Calculated formation energy and band gap of crystals of space group R3

For 12 crystals of space group R3, the table gives the formation energy and band gap as WC calculations in SIESTA yield them. The mean atomic mass does not come from the calculations but follows directly from the formula.

```
crystal    formation energy (eV/atom)  mean atomic mass (u)  band gap (eV)
InAu4Bi                       -0.0444                 185.3          0.000
Hf2ZnCdO6                     -2.7869                  63.1          3.366
La5YO9                        -3.5880                  61.8          3.859
NaLiBi2O6                     -1.2332                  54.4          0.879
HfZn2SnO6                     -2.1586                  52.4          2.547
Lu2ScAlO6                     -3.5773                  51.8          4.496
HfZn2GeO6                     -2.1550                  47.8          3.016
MgHgSi2S6                     -0.7274                  47.3          1.289
HfZn2SiO6                     -2.4727                  43.3          3.505
Li2TaNbO6                     -2.8540                  38.4          3.391
MgHgSi2O6                     -2.3019                  37.7          2.247
Sc2FeRuO6                     -2.4826                  34.3          0.000
```

The table shows a tendency for the formation energy to decrease as the band gap increases. Compare HfZn2GeO6 with Sc2FeRuO6: the band gap of HfZn2GeO6, 3.016 eV, exceeds that of Sc2FeRuO6, 0.000 eV, yet the formation energy of HfZn2GeO6, -2.1550 eV/atom, is higher than the -2.4826 eV/atom of Sc2FeRuO6.